## Calculated ionisation energy, minimum direct gap and surface energy for films with (010) faces that contain nitrogen

For 11 films with (010) faces that contain nitrogen we calculated the ionisation energy, minimum direct gap and surface energy with PBE in VASP, and the table collects those values.

```
crystal          crystal structure   film  ionisation energy (eV)  minimum direct gap (eV)  surface energy (J/m²)
NaNO2(010)                    Imm2  5.5 Å                    6.38                    2.587                  0.285
Al2Ga2AsN3(010)                 Cm  6.8 Å                    5.15                    1.326                  0.464
Sc3Al2N5(010)                 Immm  8.9 Å                    3.88                    0.719                  0.985
YInB2N4(010)                    Cm  4.3 Å                    4.15                    0.734                  1.079
ZrTiN2O(010)                    Cc  8.1 Å                    5.71                    1.764                  1.180
GaInN2(010)                     Cm  8.5 Å                    5.45                    0.694                  1.312
Ga3AlN4(010)                    Cm  6.4 Å                    5.87                    1.944                  1.750
SiGeN2O(010)                    Cm  9.0 Å                    6.57                    1.817                  1.756
GaAlN2(010)                     Cm  7.9 Å                    5.70                    2.071                  1.924
AlBN2(010)                      Cm  6.7 Å                    4.97                    1.913                  1.946
YSc2AlN4(010)                 C2/m  8.0 Å                    3.38                    0.961                  2.078
```

The surface energy spans from 0.285 J/m² for NaNO2(010) up to 2.078 J/m² for YSc2AlN4(010). If you try to match surface energy against ionisation energy, nothing systematic comes out here.